Calculated formation energy and lattice parameter a for crystals of space group P3m1 that contain sulfur

Calculated here with PBE+D3(BJ) in VASP: formation energy and lattice parameter a of 12 crystals of space group P3m1 that contain sulfur, one row per crystal.

| crystal | formation energy (eV/atom) | a (Å) |
|---|---|---|
| Ti2NbReS8 | -1.028 | 3.279 |
| HfWSe2S2 | -0.962 | 3.385 |
| ReW3Se2S6 | -0.696 | 3.197 |
| Cd4TeSe2S | -0.504 | 4.348 |
| VW3Te4S4 | -0.501 | 3.323 |
| Al2Ag2Se3S | -0.386 | 4.000 |
| ReMoSn2S8 | -0.385 | 3.392 |
| Zn3Cu3S5O | -0.377 | 3.718 |
| BiSb2S3 | -0.324 | 4.021 |
| Re4Se3S5 | -0.272 | 3.138 |
| Sn4Te4SeS3 | -0.234 | 3.899 |
| Re4Te3Se2S3 | -0.075 | 3.284 |

Plotted against each other, formation energy and lattice parameter a scatter without a clear trend in this set. Although Cd4TeSe2S and VW3Te4S4 hardly differ in formation energy (-0.504 eV/atom versus -0.501 eV/atom), their lattice parameter a values, 4.348 Å and 3.323 Å, are clearly different. At the top of the range sits Cd4TeSe2S, with a lattice parameter a of 4.348 Å. Re4Se3S5 is at the bottom with 3.138 Å.

Calculations of this type leave open whether all these crystals can be made, and a number of them exist only on paper.